Mean nearest-neighbour distance and density across crystals that contain cobalt

Below are mean nearest-neighbour distance and density of 10 crystals that contain cobalt. All values come from r2SCAN calculations in VASP.

```
crystal	structure	mean nearest-neighbour distance (Å)	density (g/cm³)
CoAs3	Im-3	2.3286	6.845
LiMgCo12P8	P-6m2	2.2443	6.758
TaCo2	P6_3/mmc	2.4819	13.399
HfCoNiSi2	Cccm	2.3512	8.893
CoNi3Si8	Cmmm	2.2983	4.992
Ti2CoIrSb2	P-4m2	2.5718	9.044
CoNiMoSi6	Imm2	2.3292	5.142
TiNbAl2Co2Pt2	Pmmm	2.6258	10.409
CoP	rock salt	2.3004	6.132
Co6NiPt	P-6m2	2.4606	11.095
```

- In most cases, the mean nearest-neighbour distance increases as the density does.
- The trend does not hold for LiMgCo12P8 and CoNiMoSi6. With 6.758 g/cm³ against 5.142 g/cm³, the density of LiMgCo12P8 is higher, while its mean nearest-neighbour distance, 2.2443 Å against 2.3292 Å, is smaller.
- The density ranges from 4.992 g/cm³ for CoNi3Si8 to 13.399 g/cm³ for TaCo2.
- Of the crystals listed, 3 contain silicon. Their mean density is 6.342 g/cm³, compared with 9.097 g/cm³ for the others.